The table below lists 20 crystals that contain gold with their shear modulus, formation energy and mean nearest-neighbour distance. All values were calculated with SevenNet-l3i5 in SevenNet 0.13.0.

```json
[
  {"crystal": "MgAu4Ge", "structure": "P-6m2", "shear modulus (GPa)": 5, "formation energy (eV/atom)": -0.2106, "mean nearest-neighbour distance (Å)": 2.73},
  {"crystal": "Ag2Au6Sn", "structure": "Imm2", "shear modulus (GPa)": 6, "formation energy (eV/atom)": -0.0392, "mean nearest-neighbour distance (Å)": 2.94},
  {"crystal": "LiAu7O4", "structure": "C2/m", "shear modulus (GPa)": 7, "formation energy (eV/atom)": -0.2429, "mean nearest-neighbour distance (Å)": 1.99},
  {"crystal": "Au2Se3", "structure": "Fdd2", "shear modulus (GPa)": 9, "formation energy (eV/atom)": -0.0292, "mean nearest-neighbour distance (Å)": 2.53},
  {"crystal": "Mg4AgAu3", "structure": "Im-3m", "shear modulus (GPa)": 10, "formation energy (eV/atom)": -0.5211, "mean nearest-neighbour distance (Å)": 2.87},
  {"crystal": "In2AuPtGe2", "structure": "R-3m", "shear modulus (GPa)": 10, "formation energy (eV/atom)": -0.2645, "mean nearest-neighbour distance (Å)": 2.72},
  {"crystal": "Cd2NiAuPb2", "structure": "F222", "shear modulus (GPa)": 11, "formation energy (eV/atom)": -0.0121, "mean nearest-neighbour distance (Å)": 2.89},
  {"crystal": "In3CuAu2", "structure": "P-3m1", "shear modulus (GPa)": 12, "formation energy (eV/atom)": -0.1714, "mean nearest-neighbour distance (Å)": 2.74},
  {"crystal": "InCoAu2", "structure": "P3m1", "shear modulus (GPa)": 12, "formation energy (eV/atom)": 0.2633, "mean nearest-neighbour distance (Å)": 2.76},
  {"crystal": "Al5Ga3Au4", "structure": "P-43m", "shear modulus (GPa)": 12, "formation energy (eV/atom)": -0.3616, "mean nearest-neighbour distance (Å)": 2.64},
  {"crystal": "Mg4Ag3Au", "structure": "Im-3m", "shear modulus (GPa)": 13, "formation energy (eV/atom)": -0.3279, "mean nearest-neighbour distance (Å)": 2.88},
  {"crystal": "CoAuSe4", "structure": "P2_1/c", "shear modulus (GPa)": 17, "formation energy (eV/atom)": -0.1142, "mean nearest-neighbour distance (Å)": 2.43},
  {"crystal": "CuAuSn2", "structure": "Pnnm", "shear modulus (GPa)": 17, "formation energy (eV/atom)": -0.0947, "mean nearest-neighbour distance (Å)": 2.73},
  {"crystal": "GaAuTe2", "structure": "P4/mmm", "shear modulus (GPa)": 20, "formation energy (eV/atom)": -0.1300, "mean nearest-neighbour distance (Å)": 2.88},
  {"crystal": "NaLiSc4Au2O8", "structure": "P-1", "shear modulus (GPa)": 32, "formation energy (eV/atom)": -2.5263, "mean nearest-neighbour distance (Å)": 2.03},
  {"crystal": "LuZrAu3Pt", "structure": "Cm", "shear modulus (GPa)": 36, "formation energy (eV/atom)": -0.8571, "mean nearest-neighbour distance (Å)": 2.86},
  {"crystal": "YCu4Au", "structure": "F-43m", "shear modulus (GPa)": 38, "formation energy (eV/atom)": -0.3418, "mean nearest-neighbour distance (Å)": 2.66},
  {"crystal": "AuPt", "structure": "R-3m", "shear modulus (GPa)": 40, "formation energy (eV/atom)": 0.0272, "mean nearest-neighbour distance (Å)": 2.86},
  {"crystal": "LuZrAuPt3", "structure": "Cm", "shear modulus (GPa)": 46, "formation energy (eV/atom)": -1.0259, "mean nearest-neighbour distance (Å)": 2.85},
  {"crystal": "AuPt7", "structure": "Fm-3m", "shear modulus (GPa)": 50, "formation energy (eV/atom)": 0.0260, "mean nearest-neighbour distance (Å)": 2.83}
]
```

The highest shear modulus in the table belongs to AuPt7 (50 GPa). The lowest shear modulus belongs to MgAu4Ge (5 GPa). Knowing the formation energy of one of these crystals tells you little about its shear modulus.